# Crystals of space group I4mm that contain oxygen: formation energy, band gap, volume per atom and density

Calculated formation energy, band gap, volume per atom and density are given for 11 crystals of space group I4mm that contain oxygen. The calculations used PBEsol and were run in GPAW.

| crystal | formation energy (eV/atom) | band gap (eV) | volume per atom (Å³) | density (g/cm³) |
|---|---|---|---|---|
| SrCuSnO4 | −1.54 | 0.000 | 12.50 | 6.3 |
| BaSrRhO4 | −1.98 | 0.000 | 14.30 | 6.5 |
| SrCaTi2O6 | −3.20 | 2.013 | 11.76 | 4.5 |
| Sr4Cu4Se2SOF4 | −2.04 | 0.757 | 16.28 | 5.7 |
| BaTi2PbO6 | −2.77 | 1.908 | 12.67 | 7.0 |
| HfNbPb2O6 | −2.28 | 0.000 | 13.68 | 9.5 |
| HfWO5 | −2.56 | 1.463 | 19.26 | 5.4 |
| CaHfCuO4 | −2.45 | 0.000 | 11.43 | 7.2 |
| CaZrCuO4 | −2.47 | 0.000 | 11.45 | 5.4 |
| ReW3O12 | −2.06 | 0.000 | 13.66 | 7.1 |
| SrTi2PbO6 | −2.80 | 1.915 | 12.12 | 6.7 |

The highest formation energy in the table belongs to SrCuSnO4 (−1.54 eV/atom), the lowest to SrCaTi2O6 (−3.20 eV/atom). There is a tendency for the formation energy to be lower in crystals whose band gap is larger, with some exceptions.

Sr4Cu4Se2SOF4 and CaZrCuO4 do not follow this tendency. Sr4Cu4Se2SOF4 has the larger band gap (0.757 eV against 0.000 eV), but its formation energy (−2.04 eV/atom) is higher than that of CaZrCuO4 (−2.47 eV/atom). The mean formation energy is −2.92 eV/atom over the 3 crystals that contain titanium and −2.17 eV/atom over all other entries.